Crystals that contain aluminium and their density of states near the Fermi level, mean nearest-neighbour distance and Fermi velocity

The following table contains calculated values: the density of states near the Fermi level, mean nearest-neighbour distance and Fermi velocity of 12 crystals that contain aluminium, obtained with WC in ABINIT.

```
crystal      structure  DOS within 0.2 eV of the Fermi level (states/eV per atom)  mean nearest-neighbour distance (Å)  mean Fermi velocity (×10⁵ m/s)
AlAs         NiAs type                                                       0.21                               2.6262                           6.445
LiAlPtSn         F-43m                                                       0.24                               2.7584                           7.329
Al2Ir     antifluorite                                                       0.42                               2.5366                           8.449
MgAl              R-3m                                                       0.41                               2.9748                          11.802
Al3W            I4/mmm                                                       0.71                               2.6991                           3.644
Al2Pt     antifluorite                                                       0.39                               2.5581                           9.977
TaAl              Cmmm                                                       0.36                               2.8060                           5.668
AlPt         CsCl type                                                       0.34                               2.6565                           9.424
AlW               Cmmm                                                       0.45                               2.6851                           6.940
NbAl              Cmmm                                                       0.45                               2.8052                           5.412
NbAl3           I4/mmm                                                       0.16                               2.7068                           2.948
TiAl            P4/mmm                                                       0.91                               2.7981                           3.667
```

The mean nearest-neighbour distance is largest for MgAl, at 2.9748 Å, and smallest for Al2Ir, at 2.5366 Å. Sorting the crystals by mean nearest-neighbour distance gives no recognizable order in the Fermi velocity.